The table below lists the mean nearest-neighbour distance, formation energy and maximum zone-centre phonon frequency without LO shift of 14 crystals that contain germanium, as calculated with MACE-MPA-0 in MACE.

| crystal | mean nearest-neighbour distance (Å) | formation energy (eV/atom) | max. phonon at Γ, no LO shift (cm⁻¹) |
|---|---|---|---|
| La2CdGeO6 (P4/mmm) | 2.1175 | −2.304 | 788 |
| Mg2GeS2O2 (Cm) | 2.0269 | −1.561 | 553 |
| Zn5GeO6 (P3m1) | 2.0073 | −1.438 | 546 |
| Zn2CdGeO4 (Pm) | 1.9995 | −1.317 | 550 |
| Zr2HfGeSe8 (Pmm2) | 2.5955 | −0.933 | 260 |
| ZrSiGeN4 (Pm) | 1.8257 | −0.750 | 772 |
| Ti2Ge2TeO (P4mm) | 2.5283 | −0.731 | 395 |
| Ti3Co3SiGe2 (P-6) | 2.4225 | −0.664 | 409 |
| Pt2Ir2Si3Ge (Pm) | 2.4359 | −0.644 | 391 |
| Ta2NbSi4Ge2 (C2) | 2.6174 | −0.409 | 348 |
| Ge4SnSe5 (I4/mmm) | 2.7630 | −0.249 | 176 |
| SiGe6Sn3 (R3m) | 2.5298 | 0.060 | 328 |
| SiGeSn2 (Pm) | 2.5471 | 0.104 | 355 |
| GeSn3Pb4 (P-43m) | 2.8423 | 0.213 | 144 |

Crystals with a larger mean nearest-neighbour distance tend, on the whole, to have a lower maximum zone-centre phonon frequency without LO shift. One departure concerns La2CdGeO6 and Zn2CdGeO4. With a mean nearest-neighbour distance of 2.1175 Å, La2CdGeO6 exceeds Zn2CdGeO4 (1.9995 Å), while its maximum zone-centre phonon frequency without LO shift, at 788 cm⁻¹, is higher than that of Zn2CdGeO4, at 550 cm⁻¹. Of the crystals in the table, 4 contain tin. Their mean maximum zone-centre phonon frequency without LO shift is 251 cm⁻¹, while that of the remaining crystals is 501 cm⁻¹. Within this set, the highest maximum zone-centre phonon frequency without LO shift belongs to La2CdGeO6 (788 cm⁻¹), while the lowest maximum zone-centre phonon frequency without LO shift is found for GeSn3Pb4 (144 cm⁻¹). A calculation of this type says nothing about whether a given crystal can be made, and some of those listed here exist only on paper.